I ran PBEsol calculations in VASP 6.6.1 for 6 crystals that contain cadmium. The table gives the resulting Fermi velocity and Grüneisen parameter for each of them.

```
crystal     structure  mean Fermi velocity (×10⁵ m/s)  Grüneisen parameter at 300 K
MgCdAg2       Heusler                           13.76                         2.402
LaCd        CsCl type                            3.29                         1.140
CdAgSb   half-Heusler                            9.21                         2.122
ScCd        CsCl type                            3.35                         1.478
ZrCdAg2       Heusler                            5.53                         2.105
LuCd        CsCl type                            4.65                         1.478
```

As a rule, where the Grüneisen parameter is larger, the Fermi velocity is higher too. The 3 crystals that contain silver have a mean Grüneisen parameter of 2.210. For the others the mean is 1.365.